This section reports calculated values of the maximum zone-centre phonon frequency without LO shift, minimum optical phonon frequency and density for 14 crystals of four elements. All calculations were carried out in UPET 0.3.1 at the PET-OMat-S level.

| crystal | max. phonon at Γ, no LO shift (cm⁻¹) | min. optical phonon at Γ (cm⁻¹) | density (g/cm³) |
|---|---|---|---|
| MgZnPI (P3m1) | 370.39 | 51 | 3.50 |
| Mg2ZnCdTe4 (P3m1) | 269.52 | 25 | 4.53 |
| Sc2FeCoO6 (R3) | 622.84 | 195 | 4.69 |
| Sr2CaMoO6 (Fm-3m) | 804.97 | -171 | 4.69 |
| TiMn2SnO6 (R3) | 622.45 | 138 | 5.18 |
| Ti6NbCrC4 (P-6m2) | 678.56 | 32 | 5.27 |
| GaB2Sb2As (Imm2) | 593.37 | 89 | 5.67 |
| Y3Sc2InN6 (P3m1) | 576.71 | 69 | 5.75 |
| La2CuPdSi4 (Amm2) | 374.89 | 51 | 5.96 |
| ZrTi2MoC4 (C2/m) | 695.69 | 143 | 6.32 |
| Ge3Sn2Pb2C (R3m) | 480.75 | 24 | 6.49 |
| Mn2CoPdSb2 (R3m) | 230.99 | 80 | 7.89 |
| NbFePb2O6 (Amm2) | 672.29 | 44 | 7.99 |
| PdPtSiGe (P2_1/m) | 352.26 | 55 | 10.42 |

The highest density in the table belongs to PdPtSiGe (10.42 g/cm³), whereas the lowest density is found for MgZnPI (3.50 g/cm³). The density and the maximum zone-centre phonon frequency without LO shift do not appear to be related in any systematic way for these crystals. Averaged over the 3 crystals that contain palladium, the density is 8.09 g/cm³. The average for the other crystals is 5.46 g/cm³. The phonon frequencies are listed in the table, where imaginary values are reported as negative numbers. Any such value implies that the structure is unstable in this configuration.